Crystals that contain platinum: computed Fermi velocity and volume per atom

Below you will find Fermi velocity and volume per atom of 15 crystals that contain platinum. The numbers come from r2SCAN calculations run in VASP.

<table>
<tr><th>crystal</th><th>mean Fermi velocity (×10⁵ m/s)</th><th>volume per atom (Å³)</th></tr>
<tr><td>Al2NiPt (P4/mmm)</td><td>7.94</td><td>13.066</td></tr>
<tr><td>NiPtRu2 (Pmmm)</td><td>3.11</td><td>13.334</td></tr>
<tr><td>Mn2CoPt (P4/mmm)</td><td>3.92</td><td>13.335</td></tr>
<tr><td>LiZn2Pt (Heusler)</td><td>10.55</td><td>13.795</td></tr>
<tr><td>BeAgPt2 (Heusler)</td><td>10.76</td><td>14.224</td></tr>
<tr><td>CuPtMo2 (P4mm)</td><td>3.03</td><td>14.724</td></tr>
<tr><td>MnPt (P4/mmm)</td><td>9.90</td><td>15.015</td></tr>
<tr><td>PtMo (Pmma)</td><td>3.99</td><td>15.169</td></tr>
<tr><td>PdPt (CsCl type)</td><td>5.38</td><td>15.241</td></tr>
<tr><td>TiPt (Pmma)</td><td>3.67</td><td>15.453</td></tr>
<tr><td>AgPt3 (Cu3Au type)</td><td>4.35</td><td>15.667</td></tr>
<tr><td>TaPt2Mo (Pmm2)</td><td>5.47</td><td>15.677</td></tr>
<tr><td>NbPt2 (I4/mmm)</td><td>5.06</td><td>16.249</td></tr>
<tr><td>LuPt3 (Cu3Au type)</td><td>4.15</td><td>16.718</td></tr>
<tr><td>AgAu2Pt (F-43m)</td><td>9.48</td><td>16.950</td></tr>
</table>

Knowing the volume per atom of a crystal here tells you little about its Fermi velocity. Look at MnPt and PtMo: with volume per atom at 15.015 Å³ and 15.169 Å³ they are close, yet the Fermi velocity is 9.90 ×10⁵ m/s for one and 3.99 ×10⁵ m/s for the other.